Calculated effective electron mass and lattice parameter a for crystals of space group P2_1/c that contain nitrogen

Each row is one of 7 crystals of space group P2_1/c that contain nitrogen, and the columns give the effective electron mass and lattice parameter a. The numbers are calculated, using PBEsol as implemented in VASP.

| crystal | electron mass (mₑ) | a (Å) |
|---|---|---|
| BeCuN | 0.5 | 4.6288 |
| Na3BN2 | 0.4 | 5.6850 |
| MgGeN2 | 0.2 | 5.5254 |
| TaNO | 0.8 | 4.9578 |
| BeAgN | 0.4 | 4.8317 |
| LiZnN | 0.1 | 4.7014 |
| NbNO | 1.0 | 4.9521 |

The lattice parameter a is largest for Na3BN2 (5.6850 Å) and smallest for BeCuN (4.6288 Å). If you look for a relation between the effective electron mass and the lattice parameter a here, you won't find a clear one.